The table lists the shear modulus, bulk modulus and lattice parameter b of 6 crystals of space group Cmme that contain arsenic, as calculated with PET-MAD-S 1.6 in UPET 0.3.1.

\begin{tabular}{lrrr}
\hline
crystal & shear modulus (GPa) & bulk modulus (GPa) & b (Å) \\
\hline
Cu3AsP & 27.9 & 100.25 & 7.75 \\
Zn3AsP & 34.6 & 73.04 & 8.21 \\
Mg3AsP & 41.7 & 57.41 & 8.70 \\
Cd3AsP & 20.0 & 57.07 & 9.02 \\
Cd3SbAs & 12.3 & 44.77 & 9.71 \\
Cd3BiAs & 9.8 & 37.30 & 10.15 \\
\hline
\end{tabular}

Sorted by bulk modulus, the crystals stand in the reverse of their order by lattice parameter b. A mean lattice parameter b of 9.63 Å is found for the 3 crystals that contain cadmium, compared with 8.22 Å for the rest. Among the listed crystals, the lattice parameter b is largest for Cd3BiAs, at 10.15 Å, and smallest for Cu3AsP, at 7.75 Å.